Values of formation energy, density of states near the Fermi level, degree of spin polarisation near the Fermi level and maximum atomic spin moment across crystals of space group Amm2

For this entry we calculated the formation energy, density of states near the Fermi level, degree of spin polarisation near the Fermi level and maximum atomic spin moment of 12 crystals of space group Amm2, using PBEsol as implemented in VASP 6.6.1.

| crystal | formation energy (eV/atom) | DOS within 0.2 eV of the Fermi level (states/eV per atom) | degree of spin polarisation (%) | max. spin moment of an atom (μB) |
|---|---|---|---|---|
| Co5IrWMo | -0.15 | 0.81 | 2 | 0.51 |
| Mn2Fe5Ni | 0.11 | 1.61 | 4 | 2.10 |
| FeCo2NiB4 | -0.42 | 0.37 | 4 | 0.46 |
| TiNbAl3Co | -0.34 | 0.76 | 9 | 0.61 |
| Cr3Fe3Sn2 | 0.16 | 0.85 | 11 | 2.07 |
| CoRu5Si2Ge | -0.24 | 0.88 | 13 | 0.76 |
| FeNi3B4 | -0.35 | 0.41 | 14 | 0.77 |
| Cr3Ga2Fe3 | 0.00 | 0.93 | 27 | 1.85 |
| Fe3Pd2Re3 | 0.08 | 0.85 | 29 | 1.89 |
| Fe3NiSi2 | -0.36 | 0.81 | 30 | 1.80 |
| CoPdSi | -0.48 | 0.75 | 31 | 0.69 |
| Mn2Fe5Co | 0.07 | 1.18 | 36 | 2.15 |

If you sort by density of states near the Fermi level, you will see the maximum atomic spin moment climb along with it for most of the crystals, though not for every one. For Co5IrWMo and FeNi3B4 the rule breaks down. The density of states near the Fermi level is 0.81 states/eV per atom for Co5IrWMo and 0.41 states/eV per atom for FeNi3B4, while the maximum atomic spin moment is 0.51 μB for Co5IrWMo and 0.77 μB for FeNi3B4, so the maximum atomic spin moment of Co5IrWMo is smaller. We see the same kind of break with CoRu5Si2Ge and Fe3NiSi2 too. For density of states near the Fermi level, CoRu5Si2Ge has 0.88 states/eV per atom and Fe3NiSi2 has 0.81 states/eV per atom, so the density of states near the Fermi level of CoRu5Si2Ge is higher. For maximum atomic spin moment, however, CoRu5Si2Ge has 0.76 μB and Fe3NiSi2 has 1.80 μB, which means the maximum atomic spin moment of CoRu5Si2Ge is smaller. The density of states near the Fermi level ranges from 0.37 states/eV per atom for FeCo2NiB4 up to 1.61 states/eV per atom for Mn2Fe5Ni.